Below are the calculated band gaps of 10 crystals of space group I-4m2 that contain phosphorus. The calculations used PBEsol as implemented in GPAW. Before these calculations, all structures were relaxed with PBE. The mean atomic mass depends only on the formula of a crystal and is therefore not part of the calculated results.

| crystal | band gap (eV) | mean atomic mass (u) |
|---|---|---|
| In3As2P | 0.00 | 87.55 |
| GaInSbP | 0.00 | 84.32 |
| Ga3Sb2P | 0.00 | 80.61 |
| GaIn2P3 | 0.56 | 65.38 |
| CeFeCoP2 | 0.00 | 63.37 |
| AlGa2SbP2 | 0.42 | 58.36 |
| Al3As2P | 1.40 | 43.63 |
| K5SrCaP3 | 0.39 | 41.61 |
| Al2InP2N | 0.20 | 40.79 |
| Na5SrCaP3 | 0.60 | 33.56 |

On the whole, band gap and mean atomic mass move in opposite directions here: where the band gap is larger, the mean atomic mass is mostly lower. A departure from this pattern is seen for GaIn2P3 and Al2InP2N. Their band gaps are 0.56 eV and 0.20 eV, so GaIn2P3 has the larger band gap, but the mean atomic masses are 65.38 u and 40.79 u, so the mean atomic mass of GaIn2P3 is higher. The mean band gap is 0.67 eV for the 3 crystals that contain aluminium and 0.22 eV for all other entries.